## Crystals of space group P2_1/c: formation energy, mean nearest-neighbour distance and lattice parameter b

The table lists the formation energy, mean nearest-neighbour distance and lattice parameter b of 8 crystals of space group P2_1/c, calculated with LDA in SIESTA.

\begin{tabular}{lrrr}
\hline
crystal & formation energy (eV/atom) & mean nearest-neighbour distance (Å) & b (Å) \\
\hline
ZrO2 & -3.950 & 2.07 & 5.20 \\
ZrHfO4 & -3.918 & 2.06 & 4.79 \\
HfTaO4 & -3.474 & 2.01 & 4.75 \\
HfNbO4 & -3.425 & 2.03 & 4.76 \\
TaMoO4 & -2.632 & 2.00 & 4.96 \\
MnRhS4 & -0.928 & 2.22 & 5.47 \\
MnIrS4 & -0.876 & 2.22 & 5.47 \\
PdPtTe4 & -0.246 & 2.71 & 6.59 \\
\hline
\end{tabular}

When we move to crystals whose lattice parameter b is larger, the formation energy mostly becomes higher too. Compare ZrO2 with HfNbO4: the lattice parameter b is 5.20 Å for ZrO2 and 4.76 Å for HfNbO4, while the formation energy is -3.950 eV/atom and -3.425 eV/atom. So the crystal with the larger lattice parameter b here has the lower formation energy.